**Crystals of three elements and their density and refractive index at 589 nm**

For 7 crystals of three elements, this entry gives density and refractive index at 589 nm as obtained from rMS-RPBEl calculations in VASP. Unlike the other columns, the mean atomic mass requires no calculation beyond the formula.

```
crystal,mean atomic mass (u),density (g/cm³),refractive index at 589 nm
Lu3ScSb4 (Pm-3m),132.11,7.98,3.72
NbCo2Ag (Pm-3m),79.66,9.58,3.87
NbCo2Ag (Heusler),79.66,9.83,3.77
SiSnAs2 (I-42d),74.16,5.10,4.03
CdSiAs2 (I-42d),72.58,4.94,4.68
FeRuSi4 (Pmma),44.88,5.60,3.99
FeRuSi4 (P4/mmm),44.88,5.58,3.94
```

CdSiAs2 shows the highest refractive index at 589 nm in the table (4.68), while Lu3ScSb4 shows the lowest (3.72). In most cases, a crystal whose density is higher has a lower refractive index at 589 nm. NbCo2Ag (Pm-3m) runs against this tendency: its density of 9.58 g/cm³ is higher than that of Lu3ScSb4 (7.98 g/cm³), yet its refractive index at 589 nm, 3.87, is higher than the 3.72 of Lu3ScSb4. Averaged over the 4 crystals that contain silicon, the refractive index at 589 nm is 4.16, against 3.79 for the rest.